This table gives surface energy, work function and density of states near the Fermi level for 6 films with (111) faces. They were computed in GPAW 26.7.0 at the r2SCAN level.

```json
[
  {"crystal": "Al2Cu(111)", "crystal structure": "antifluorite", "film": "13.2 Å", "surface energy (J/m²)": 1.399, "work function (eV)": 4.27, "DOS within 0.2 eV of the Fermi level (states/eV per atom)": 0.4},
  {"crystal": "InPt3(111)", "crystal structure": "Cu3Au type", "film": "11.5 Å", "surface energy (J/m²)": 1.407, "work function (eV)": 4.88, "DOS within 0.2 eV of the Fermi level (states/eV per atom)": 0.8},
  {"crystal": "TiAl3(111)", "crystal structure": "Cu3Au type", "film": "9.1 Å", "surface energy (J/m²)": 1.087, "work function (eV)": 4.41, "DOS within 0.2 eV of the Fermi level (states/eV per atom)": 0.4},
  {"crystal": "CoSi2(111)", "crystal structure": "fluorite", "film": "18.4 Å", "surface energy (J/m²)": 1.676, "work function (eV)": 5.24, "DOS within 0.2 eV of the Fermi level (states/eV per atom)": 0.5},
  {"crystal": "Rh(111)", "crystal structure": "fcc", "film": "8.8 Å", "surface energy (J/m²)": 2.237, "work function (eV)": 5.12, "DOS within 0.2 eV of the Fermi level (states/eV per atom)": 1.6},
  {"crystal": "Ru2P(111)", "crystal structure": "antifluorite", "film": "15.8 Å", "surface energy (J/m²)": 1.844, "work function (eV)": 4.68, "DOS within 0.2 eV of the Fermi level (states/eV per atom)": 1.2}
]
```

Of all entries, CoSi2(111) has the largest work function (5.24 eV) and Al2Cu(111) the smallest (4.27 eV). The surface energy and the work function tend to rise together: a higher surface energy usually goes with a larger work function. The tendency does not hold for Al2Cu(111) and TiAl3(111). Although the surface energy of Al2Cu(111), 1.399 J/m², is higher than that of TiAl3(111), 1.087 J/m², its work function of 4.27 eV is smaller than the 4.41 eV of TiAl3(111).